The table lists the elastic constant C12, mean nearest-neighbour distance, Young's modulus and elastic constant C44 of 15 crystals of space group P-42m, calculated with PBEsol in VASP. These calculations do not establish whether all of these crystals can be synthesised. Some are known only as computed structures.

| crystal | C12 (GPa) | mean nearest-neighbour distance (Å) | Young's modulus (GPa) | C44 (GPa) |
|---|---|---|---|---|
| Cu2HgI4 | 21 | 2.6152 | 26.6 | 12.9 |
| Hg4TeSe2S | 45 | 2.6288 | 35.8 | 18.8 |
| Al2HgTe4 | 35 | 2.6735 | 42.3 | 19.6 |
| Al2CdTe4 | 35 | 2.6713 | 42.5 | 19.8 |
| ZnIn2S4 | 34 | 2.3763 | 57.7 | 33.2 |
| AlGaIn2Sb4 | 36 | 2.7079 | 60.6 | 30.4 |
| Al4Bi2SbAs | 40 | 2.5912 | 69.8 | 34.8 |
| Zn4TeSe2S | 52 | 2.4121 | 74.2 | 38.8 |
| Y2ScGaN4 | 115 | 2.0864 | 89.7 | 50.2 |
| Al4SbAs2P | 52 | 2.4524 | 94.8 | 48.2 |
| Y2ScAlN4 | 118 | 2.0511 | 97.0 | 52.3 |
| YGa2InN4 | 126 | 2.0350 | 136.4 | 60.2 |
| ScGa2InN4 | 136 | 2.0065 | 167.3 | 83.6 |
| ScAl2InN4 | 141 | 1.9677 | 182.2 | 91.2 |
| ScAlB2N4 | 206 | 1.7320 | 182.3 | 35.1 |

The largest mean nearest-neighbour distance is found for AlGaIn2Sb4, the smallest mean nearest-neighbour distance for ScAlB2N4. Crystals with a higher Young's modulus tend to have a smaller mean nearest-neighbour distance. Compared with Cu2HgI4, AlGaIn2Sb4 has a higher Young's modulus (60.6 GPa against 26.6 GPa), while its mean nearest-neighbour distance is larger (2.7079 Å against 2.6152 Å).